Crystals of space group C2/m that contain tin compared by formation energy, volume per atom and density

The table lists formation energy, volume per atom and density for 8 crystals of space group C2/m that contain tin, calculated with PET-MAD-S 1.6 in UPET. Unlike the other columns, the mean atomic mass comes from the formula and was not calculated.

| crystal | formation energy (eV/atom) | volume per atom (Å³) | mean atomic mass (u) | density (g/cm³) |
|---|---|---|---|---|
| ZrHf2SnS8 | -1.482 | 23.5 | 68.62 | 4.85 |
| Ti5SnN6 | -1.482 | 10.1 | 36.84 | 6.07 |
| HfTiSn2S8 | -1.068 | 22.7 | 60.02 | 4.39 |
| TiMo2SnS8 | -0.819 | 20.4 | 51.25 | 4.16 |
| Sn2Pb3Se5 | -0.576 | 28.8 | 125.39 | 7.24 |
| CaAu2Sn2 | -0.482 | 24.5 | 134.29 | 9.10 |
| SnPbTeS | -0.455 | 29.6 | 121.39 | 6.80 |
| Ge3Sn | 0.074 | 26.2 | 84.15 | 5.34 |

The volume per atom and the mean atomic mass tend to rise together: a larger volume per atom usually comes with a higher mean atomic mass. An exception appears with SnPbTeS (volume per atom 29.6 Å³, mean atomic mass 121.39 u) and CaAu2Sn2 (volume per atom 24.5 Å³, mean atomic mass 134.29 u): the crystal with the larger volume per atom, SnPbTeS, has the lower mean atomic mass. Of the crystals in the table, 3 contain titanium. Their mean volume per atom is 17.7 Å³, and that of the others is 26.5 Å³.